I ran LDA calculations in FLEUR for 6 crystals that contain vanadium and collected their densities of states near the Fermi level in the table below. I did not relax the structures with the method used for these numbers. They were relaxed with PBEsol first. The mean atomic mass needs no calculation beyond the formula itself.

\begin{tabular}{lrrr}
\hline
crystal & structure & mean atomic mass (u) & DOS within 0.2 eV of the Fermi level (states/eV per atom) \\
\hline
TaV & R-3m & 115.95 & 1.8 \\
ZrVRe & Imma & 109.46 & 0.6 \\
HfTiV2Si4 & Pm & 55.07 & 0.6 \\
VMn2Si & Heusler & 47.23 & 0.8 \\
TiVMo2N4 & P3m1 & 43.34 & 0.5 \\
VCoO4 & Cmmm & 28.98 & 0.5 \\
\hline
\end{tabular}

Sorting by mean atomic mass roughly sorts by density of states near the Fermi level too, since higher mean atomic masses tend to come with higher densities of states near the Fermi level. One pair that does not fit is ZrVRe (mean atomic mass 109.46 u, density of states near the Fermi level 0.6 states/eV per atom) and VMn2Si (mean atomic mass 47.23 u, density of states near the Fermi level 0.8 states/eV per atom). The mean atomic mass of ZrVRe is higher, and still its density of states near the Fermi level is lower.